Calculated values of elastic constant C11, maximum zone-centre phonon frequency without LO shift and Debye temperature for 10 crystals that contain bismuth are collected in the table. The calculations used MACE-MPA-0 in MACE.

| crystal | structure | C11 (GPa) | max. phonon at Γ, no LO shift (cm⁻¹) | elastic Debye temperature (K) |
|---|---|---|---|---|
| K2TaBiO6 | Fm-3m | 269 | 753.00 | 492 |
| BaNaTiBiO6 | F-43m | 248 | 707.72 | 478 |
| LiBiO3 | R3c | 143 | 617.10 | 379 |
| TiRu2BiO6 | R3 | 220 | 555.94 | 251 |
| Lu2BiAs | R-3m | 104 | 170.17 | 213 |
| LaBi | rock salt | 114 | 100.28 | 199 |
| LaRuBi2O6 | R3 | 121 | 534.19 | 196 |
| In3Pd8Bi | P-6m2 | 166 | 173.94 | 180 |
| AlGaBi2 | P3m1 | 67 | 241.74 | 169 |
| RbBiTe2 | P6_3/mmc | 37 | 154.21 | 138 |

Of the crystals in the table, K2TaBiO6 has the highest maximum zone-centre phonon frequency without LO shift, 753.00 cm⁻¹, and LaBi the lowest maximum zone-centre phonon frequency without LO shift, 100.28 cm⁻¹. As a rule, a higher elastic constant C11 goes with a higher maximum zone-centre phonon frequency without LO shift in this table.

Against the trend, the maximum zone-centre phonon frequency without LO shift of LaBi (100.28 cm⁻¹) is lower than that of AlGaBi2 (241.74 cm⁻¹), even though the elastic constant C11 of LaBi is higher, 114 GPa against 67 GPa. In3Pd8Bi and LaRuBi2O6 also go against the tendency. The elastic constant C11 of In3Pd8Bi is higher, 166 GPa compared with 121 GPa, but the maximum zone-centre phonon frequency without LO shift of In3Pd8Bi is lower, 173.94 cm⁻¹ compared with 534.19 cm⁻¹. Taking the 5 crystals that contain oxygen as one group, their mean maximum zone-centre phonon frequency without LO shift is 633.59 cm⁻¹, against 168.07 cm⁻¹ for the rest.